### Calculated density of states near the Fermi level and formation energy of crystals of space group P3m1 that contain platinum

This table records the density of states near the Fermi level and formation energy calculated for 7 crystals of space group P3m1 that contain platinum. VASP was used with r2SCAN throughout. The mean atomic mass in the table was not a result of the calculations but followed from the formula.

```
crystal     DOS within 0.2 eV of the Fermi level (states/eV per atom)  mean atomic mass (u)  formation energy (eV/atom)
InHgPt                                                           0.36                 170.2                       -0.28
PdPtAsI                                                          0.62                 125.8                       -0.11
PdPtPI                                                           0.80                 114.8                       -0.11
PdPtSbI                                                          0.43                 137.5                       -0.20
Ta4PtSnC4                                                        0.56                 108.6                        0.00
PdPtBiI                                                          0.31                 159.3                       -0.15
Al6NiCuPt2                                                       0.19                  67.4                       -0.78
```

Crystals with a higher formation energy mostly had a higher density of states near the Fermi level as well. The tendency did not hold for Ta4PtSnC4 and PdPtPI. Ta4PtSnC4 had a formation energy of 0.00 eV/atom and a density of states near the Fermi level of 0.56 states/eV per atom, while PdPtPI had -0.11 eV/atom and 0.80 states/eV per atom, so the higher formation energy came with the lower density of states near the Fermi level. The series PdPtPI 0.80 states/eV per atom, PdPtAsI 0.62 states/eV per atom, PdPtSbI 0.43 states/eV per atom, PdPtBiI 0.31 states/eV per atom differed in one element only, taken from successive rows of one group. Each step down gave a lower density of states near the Fermi level.